Calculated mean nearest-neighbour distance and elastic constant C13 of crystals that contain calcium

Calculations with AM05 in SIESTA gave the mean nearest-neighbour distance and elastic constant C13 shown below for 6 crystals that contain calcium. The mean atomic mass is not a calculated result. It follows from the chemical formula.

| crystal | structure | mean nearest-neighbour distance (Å) | mean atomic mass (u) | C13 (GPa) |
|---|---|---|---|---|
| NaCaLaBr6 | P312 | 2.91 | 75.71 | 20.56 |
| CaIn2Te4 | I-4 | 2.86 | 111.45 | 19.05 |
| NaCaLaCl6 | P312 | 2.76 | 46.08 | 24.09 |
| CaClF | P4/nmm | 2.55 | 31.51 | 43.28 |
| CaCu2S2 | I4/mmm | 2.50 | 46.26 | 53.21 |
| CaSnO3 | R-3 | 2.13 | 41.36 | 70.45 |

The elastic constant C13 is highest for CaSnO3, at 70.45 GPa, and lowest for CaIn2Te4, at 19.05 GPa. The elastic constant C13 and the mean nearest-neighbour distance tend to move in opposite directions. Where the elastic constant C13 is higher, the mean nearest-neighbour distance is mostly smaller. Compare NaCaLaBr6 and CaIn2Te4. The elastic constant C13 is 20.56 GPa for NaCaLaBr6 and 19.05 GPa for CaIn2Te4, and the mean nearest-neighbour distance is 2.91 Å for NaCaLaBr6 and 2.86 Å for CaIn2Te4. The crystal with the higher elastic constant C13 thus has the larger mean nearest-neighbour distance, against the tendency.